Calculated values of the band gap, ionisation energy and electron affinity are given below for 9 films with (0001) faces. They were obtained with SCAN, using VASP. The geometries had been obtained in advance by relaxation with PBE.

| crystal | crystal structure | film | band gap (eV) | ionisation energy (eV) | electron affinity (eV) |
|---|---|---|---|---|---|
| Al2O3(0001) | R-3c | 6.6 Å | 5.63 | 7.34 | 1.711 |
| SiO2(0001) | P3_121 | 9.2 Å | 4.13 | 8.74 | 4.617 |
| Ga2O3(0001) | – | 9 Å, Ga at the surface | 3.17 | 7.23 | 4.056 |
| Si3N4(0001) | P6_3/m | 5.9 Å | 2.55 | 6.43 | 3.875 |
| LuGa3O6(0001) | – | 9 Å, Lu at the surface | 2.09 | 3.15 | 1.060 |
| SnO2(0001) | P3_221 | 8.5 Å | 2.09 | 7.90 | 5.808 |
| Ge3N4(0001) | P6_3/m | 7.8 Å | 0.91 | 6.21 | 5.294 |
| Si(0001) | P6_3/mmc | 19.1 Å, H-capped | 0.87 | 4.70 | 3.827 |
| Te(0001) | P3_121 | 6.0 Å | 0.50 | 5.80 | 5.298 |

The highest ionisation energy in the table is found for SiO2(0001) (8.74 eV), and the lowest ionisation energy for LuGa3O6(0001) (3.15 eV). Crystals with a higher ionisation energy tend to have a larger band gap as well. Comparison of SnO2(0001) with Ga2O3(0001) shows a departure from this pattern. The ionisation energy of SnO2(0001) is higher (7.90 eV compared with 7.23 eV), whereas its band gap is smaller (2.09 eV compared with 3.17 eV). A similar exception is presented by Te(0001) relative to LuGa3O6(0001). The ionisation energy of Te(0001) is higher (5.80 eV against 3.15 eV), while its band gap is smaller, with 0.50 eV compared with 2.09 eV. The crystals Al2O3(0001) and Ga2O3(0001) have nearly the same ionisation energy (7.34 eV and 7.23 eV), yet their band gaps differ clearly (5.63 eV and 3.17 eV).